Here 8 crystals of four elements are compared by their effective electron mass, effective hole mass and band gap, each value calculated with rSCAN as implemented in VASP 6.6.1. The crystal structures used here had previously been relaxed with PBE.

| crystal | electron mass (mₑ) | hole mass (mₑ) | band gap (eV) |
|---|---|---|---|
| GaIn2BN4 (Cm) | 0.1 | 0.26 | 0.6 |
| Al6Sb3AsP2 (Cm) | 0.2 | 0.23 | 0.7 |
| MgCdSeS (P3m1) | 0.2 | 0.48 | 1.8 |
| Al2Ga6P7N (Pm) | 0.2 | 0.26 | 1.0 |
| Hf2Pt2SeS7 (Cm) | 0.4 | 1.09 | 0.8 |
| GaIn2BiO6 (R3) | 0.6 | 2.12 | 2.0 |
| La2CrAlO6 (R-3) | 1.7 | 2.78 | 2.7 |
| NaMgVO4 (Cmcm) | 5.4 | 2.57 | 3.8 |

If the rows are compared pairwise, the one with the larger effective electron mass usually also has the larger effective hole mass. Al6Sb3AsP2 runs against this trend. Its effective electron mass is larger than that of GaIn2BN4 (0.2 mₑ against 0.1 mₑ), yet its effective hole mass is smaller (0.23 mₑ against 0.26 mₑ). Averaged over the 3 crystals that contain oxygen, the effective electron mass comes to 2.6 mₑ, compared with 0.2 mₑ for the rest.